**Calculated values: maximum zone-centre phonon frequency without LO shift and density of crystals of space group Cmce**

All values below are calculated results, not measurements: maximum zone-centre phonon frequency without LO shift and density of 7 crystals of space group Cmce, obtained with PET-MAD-S 1.6 using UPET 0.3.1.

| crystal | max. phonon at Γ, no LO shift (cm⁻¹) | density (g/cm³) |
|---|---|---|
| Ba2PdH6 | 1787.7 | 5.1 |
| BeInN | 1065.2 | 5.6 |
| KBeN | 927.8 | 2.6 |
| Ga | 245.8 | 6.0 |
| In | 159.3 | 6.6 |
| YBi2 | 134.7 | 9.2 |
| LaBi2 | 110.9 | 9.3 |

In most cases, the crystal with the higher density has the lower maximum zone-centre phonon frequency without LO shift. Ba2PdH6 goes against this: its density is higher than that of KBeN (5.1 g/cm³ against 2.6 g/cm³), yet its maximum zone-centre phonon frequency without LO shift is higher (1787.7 cm⁻¹ against 927.8 cm⁻¹). The highest density in the table belongs to LaBi2 (9.3 g/cm³), the lowest to KBeN (2.6 g/cm³).